### Mean nearest-neighbour distance, formation energy and density of crystals of space group Pmmn

We calculated the mean nearest-neighbour distance, formation energy and density of 8 crystals of space group Pmmn with r2SCAN+D3(BJ), using VASP. The results are summarized in the table. The mean atomic mass in the table follows from the chemical formula alone.

| crystal | mean nearest-neighbour distance (Å) | mean atomic mass (u) | formation energy (eV/atom) | density (g/cm³) |
|---|---|---|---|---|
| TiClO | 2.139 | 33.11 | -2.6102 | 3.43 |
| VClO | 2.097 | 34.13 | -2.2236 | 3.48 |
| TiBrO | 2.195 | 47.92 | -2.4641 | 4.46 |
| CuS | 2.252 | 47.80 | -0.0282 | 5.08 |
| WMoS4 | 2.400 | 68.01 | -1.0206 | 6.30 |
| ReMoS4 | 2.381 | 68.40 | -0.7375 | 6.41 |
| CuSe | 2.400 | 71.26 | -0.0664 | 6.62 |
| CuTe | 2.582 | 95.57 | -0.0597 | 7.08 |

As a rule, the density is higher where the mean atomic mass is higher, though the trend is not strict. One exception is TiBrO. Its mean atomic mass of 47.92 u is higher than the 47.80 u of CuS, but its density, 4.46 g/cm³, is lower than that of CuS, 5.08 g/cm³. Although the atoms of TiBrO are heavier than those of CuS, TiBrO is less dense. Its volume per atom of 17.8 Å³, compared with 15.6 Å³, more than offsets the extra mass.